Crystals of space group Amm2: lattice parameter c, lattice parameter b and isotopically pure lattice thermal conductivity at 300 K

For 16 crystals of space group Amm2, we calculated the lattice parameter c, lattice parameter b and isotopically pure lattice thermal conductivity at 300 K. The calculations used r2SCAN and were carried out in the unnamed code.

| crystal | c (Å) | b (Å) | lattice thermal conductivity at 300 K, single isotopes (W/(m K)) |
|---|---|---|---|
| MgZnCd2Te4 | 12.843 | 9.0984 | 5.32 |
| Al3InSb4 | 12.536 | 8.8678 | 22.52 |
| In4SbAs3 | 12.447 | 8.8201 | 13.54 |
| AlGa3Sb4 | 12.281 | 8.6918 | 36.25 |
| Al2In2BiAs3 | 12.129 | 8.5966 | 10.98 |
| MgZnCd2Se4 | 11.954 | 8.4408 | 6.36 |
| Al2In2BiP3 | 11.843 | 8.2895 | 12.45 |
| Al2In2As3P | 11.690 | 8.2314 | 22.71 |
| Al4SbAs3 | 11.591 | 8.2166 | 49.97 |
| AlGa2InAs4 | 11.588 | 8.1708 | 22.76 |
| Al3InAs4 | 11.561 | 8.1803 | 29.56 |
| Ga4SbAs3 | 11.548 | 8.1919 | 25.83 |
| Al2In2AsP3 | 11.485 | 8.0899 | 28.37 |
| Al2Ga2SbP3 | 11.277 | 7.9863 | 28.00 |
| Al3InP4 | 11.165 | 7.8977 | 38.13 |
| Si7Ge | 10.936 | 7.7336 | 80.35 |

In most cases, the crystals with the larger lattice parameter c show the lower isotopically pure lattice thermal conductivity at 300 K. AlGa3Sb4 and AlGa2InAs4 go against this tendency. AlGa3Sb4 has the larger lattice parameter c, 12.281 Å against 11.588 Å. Yet its isotopically pure lattice thermal conductivity at 300 K is higher, 36.25 W/(m K) against 22.76 W/(m K). Al4SbAs3 and Al2Ga2SbP3 also go against the trend. Al4SbAs3 has the larger lattice parameter c, at 11.591 Å against 11.277 Å. Yet its isotopically pure lattice thermal conductivity at 300 K of 49.97 W/(m K) is higher than the 28.00 W/(m K) of Al2Ga2SbP3. Si7Ge has the highest isotopically pure lattice thermal conductivity at 300 K in the table. The lowest belongs to MgZnCd2Te4. The series Al3InP4 38.13 W/(m K), Al3InAs4 29.56 W/(m K), Al3InSb4 22.52 W/(m K) swaps one element for the next one down its group. Each swap lowers the isotopically pure lattice thermal conductivity at 300 K.

Calculations like these cannot tell whether every one of these crystals can actually be made. Some of them exist only on paper.